### Calculated density of states near the Fermi level, maximum atomic spin moment and distance to the site's neighbours of point defects in crystals that contain titanium

This table holds calculated density of states near the Fermi level, maximum atomic spin moment and distance to the site's neighbours for 6 point defects in crystals that contain titanium. The calculations used PBEsol as implemented in GPAW.

```
crystal,crystal structure,defect,DOS within 0.4 eV of the Fermi level (states/eV per atom),max. spin moment of an atom (μB),mean distance to neighbours (Å)
TiAl4Ag2Mo,P4/mmm,"W-doped, cell of 32 atoms",0.654,0.8,2.6747
TiAu4,I4/m,16.7% V,0.545,2.0,2.8564
Ti4NiRu5,P4/mmm,20% Fe,0.643,2.2,2.7031
TiFe2,P6_3/mmc,8.33% Mn,1.303,2.9,2.7416
Hf2TiVN4,Cmmm,25% Zr,0.442,1.1,2.1963
TiCoSi,P-62m,16.7% Ru,0.677,0.1,2.6486
```

Where the maximum atomic spin moment is larger, the distance to the site's neighbours is usually larger too. Compare Ti4NiRu5 with 20% Fe and TiAu4 with 16.7% V: maximum atomic spin moment 2.2 μB against 2.0 μB, distance to the site's neighbours 2.7031 Å against 2.8564 Å. Despite the larger maximum atomic spin moment, Ti4NiRu5 with 20% Fe has the smaller distance to the site's neighbours. Of all entries, TiFe2 with 8.33% Mn shows the largest maximum atomic spin moment (2.9 μB) and TiCoSi with 16.7% Ru the smallest maximum atomic spin moment (0.1 μB).